## Gap between filled and empty levels and outward shift of the neighbours for a set of point defects in crystals that contain silicon

Here you will find 12 point defects in crystals that contain silicon with their gap between filled and empty levels and outward shift of the neighbours, each value calculated using PBE as implemented in the unnamed plane-wave code.

| crystal | crystal structure | defect | gap between filled and empty levels (eV) | mean outward shift of neighbours (Å) |
|---|---|---|---|---|
| SiGe6 | C2/m | Ge vacancy (site 1 of 6), cell of 41 atoms | 0.0 | -0.351 |
| SiSn7 | P3m1 | Sn vacancy (site 6 of 7), cell of 31 atoms | 0.0 | -0.345 |
| SiO2 | Pna2_1 | O vacancy (site 2 of 2), cell of 23 atoms | 5.5 | -0.303 |
| Si7Ge8Sn | Cm | Si vacancy (site 5 of 7), cell of 31 atoms | 0.0 | -0.209 |
| Si3Ge3N8 | Cc | Si-on-Ge antisite (site 2 of 3), cell of 28 atoms | 3.2 | -0.085 |
| SiGe3Sn2N8 | R-3m | N vacancy (next to 2 Ge, 1 Si and 1 Sn), cell of 27 atoms | 0.0 | 0.020 |
| SiC | R3m | C vacancy (site 2 of 5), cell of 39 atoms | 0.3 | 0.040 |
| SiGe3 | R-3m | Ge-on-Si antisite, cell of 72 atoms | 0.3 | 0.044 |
| HfSiO4 | I4_1/amd | Hf vacancy, cell of 35 atoms | 0.0 | 0.144 |
| ZrHfSi2O8 | Pm | Si vacancy (site 2 of 2), cell of 23 atoms | 0.1 | 0.212 |
| Si4SnC5 | I-4m2 | Si-on-C antisite (site 3 of 3), cell of 50 atoms | 0.6 | 0.258 |
| Mg2SiSnN4 | I-4 | Si vacancy, cell of 39 atoms | 0.2 | 0.433 |

At 0.433 Å, the Si vacancy in Mg2SiSnN4 tops the table in outward shift of the neighbours, while the Ge vacancy in SiGe6 sits at the bottom with -0.351 Å. If you sort the entries by gap between filled and empty levels, the outward shift of the neighbours does not follow any clear pattern.